The table below lists the Fermi velocity and net spin moment per atom of 10 crystals that contain cobalt, calculated with WC in FLEUR MaX-R8.1. The structures used here come from an earlier relaxation with PBEsol, not with the method of the present calculations.

\begin{tabular}{lrrr}
\hline
crystal & structure & mean Fermi velocity (×10⁵ m/s) & net moment per atom (μB) \\
\hline
MnGaCo2 & Heusler & 1.944 & 1.019 \\
Fe2CoPd & P3m1 & 2.412 & 1.809 \\
InFeCo2 & Heusler & 5.792 & 1.269 \\
CoNiSi2 & Pmm2 & 3.840 & 0.066 \\
MnCo2Ge & Heusler & 5.121 & 1.250 \\
Fe3Co & Cmmm & 3.145 & 2.168 \\
AlCoRh & Pmmm & 4.033 & 0.676 \\
CoRu2Sn & Heusler & 2.007 & 0.657 \\
CoCuAgBi & P3m1 & 2.477 & 0.219 \\
Al2CoRh & P4/mmm & 3.576 & 0.050 \\
\hline
\end{tabular}

Of all crystals in the table, InFeCo2 has the highest Fermi velocity (5.792 ×10⁵ m/s), and MnGaCo2 has the lowest Fermi velocity (1.944 ×10⁵ m/s). If you sort the crystals by net spin moment per atom, the Fermi velocity column shows no clear pattern.